**Transverse speed of sound, mean nearest-neighbour distance and bulk modulus in crystals that contain aluminium**

Below are 12 crystals that contain aluminium. For each, the transverse speed of sound, mean nearest-neighbour distance and bulk modulus are given. The values come from MACE-MPA-0+D3(BJ) calculations in MACE 0.3.16. The calculations describe each crystal but not its preparation. Some of these crystals are purely theoretical.

| crystal | transverse speed of sound (km/s) | mean nearest-neighbour distance (Å) | bulk modulus (GPa) |
|---|---|---|---|
| AlCd2CuTe4 (I-42m) | 1.6 | 2.663 | 46.9 |
| AlGa3In2As6 (C222) | 2.3 | 2.497 | 65.2 |
| AlGa2SbAs2 (Imm2) | 2.4 | 2.495 | 65.8 |
| Al8As5P3 (P2) | 3.4 | 2.394 | 94.0 |
| AlGaP2Se8 (C2) | 1.8 | 2.263 | 27.6 |
| YScAl2O6 (R3) | 4.5 | 1.974 | 179.7 |
| Lu2AlGaO6 (P-6m2) | 3.2 | 1.959 | 171.5 |
| TaNbAl2O8 (P2) | 3.8 | 1.905 | 196.3 |
| ScAl2GaO6 (R3) | 4.8 | 1.902 | 210.7 |
| HfTiAl4O10 (Amm2) | 4.4 | 1.867 | 181.1 |
| YAl2InO6 (Cm) | 3.6 | 1.856 | 137.1 |
| CaAl2Ga2O7 (P-1) | 3.3 | 1.821 | 104.7 |

The transverse speed of sound ranges from 1.6 km/s for AlCd2CuTe4 to 4.8 km/s for ScAl2GaO6. As a rule, the bulk modulus is higher where the transverse speed of sound is higher. The rule is not strict. Compare Al8As5P3 and Lu2AlGaO6. The transverse speed of sound of Al8As5P3 is higher: 3.4 km/s against 3.2 km/s. But its bulk modulus is lower: 94.0 GPa against 171.5 GPa.